### Crystals that contain zinc: mean nearest-neighbour distance, band gap and formation energy

Calculations with PW91 in SIESTA 5.4.2 gave the mean nearest-neighbour distance, band gap and formation energy of 12 crystals that contain zinc, which are listed here.

```
crystal            mean nearest-neighbour distance (Å)  band gap (eV)  formation energy (eV/atom)
MgSc4ZnO8 (F-43m)                                2.072           3.61                     -3.2464
Mg6ZnO7 (R-3m)                                   2.136           3.37                     -2.7323
ZrZnO3 (C2/m)                                    2.013           3.38                     -2.6476
Mg5Zn3O8 (R3m)                                   2.141           2.00                     -2.3763
Mg6ZnS7 (R-3m)                                   2.615           1.93                     -1.4785
ZnGaTlO4 (R3m)                                   2.030           0.23                     -1.4328
Mg6ZnSe7 (R-3m)                                  2.750           1.19                     -1.2210
ZnIn2Se4 (Aem2)                                  2.562           0.88                     -0.6152
ZnCdHg2S4 (Pm)                                   2.482           0.45                     -0.5441
ZnCdAsCl (P-6m2)                                 2.687           0.00                     -0.3040
Zn3P2 (Pn-3m)                                    2.484           0.00                      0.0441
Zn12WMo (R-3m)                                   2.710           0.00                      0.0515
```

Zn12WMo shows the highest formation energy, 0.0515 eV/atom, while MgSc4ZnO8 shows the lowest formation energy, -3.2464 eV/atom. The band gap is mostly smaller where the formation energy is higher, though not in every case. The tendency does not hold for ZnIn2Se4 and ZnGaTlO4. The formation energy of ZnIn2Se4 is higher, -0.6152 eV/atom against -1.4328 eV/atom, but its band gap, 0.88 eV, is larger than that of ZnGaTlO4, 0.23 eV.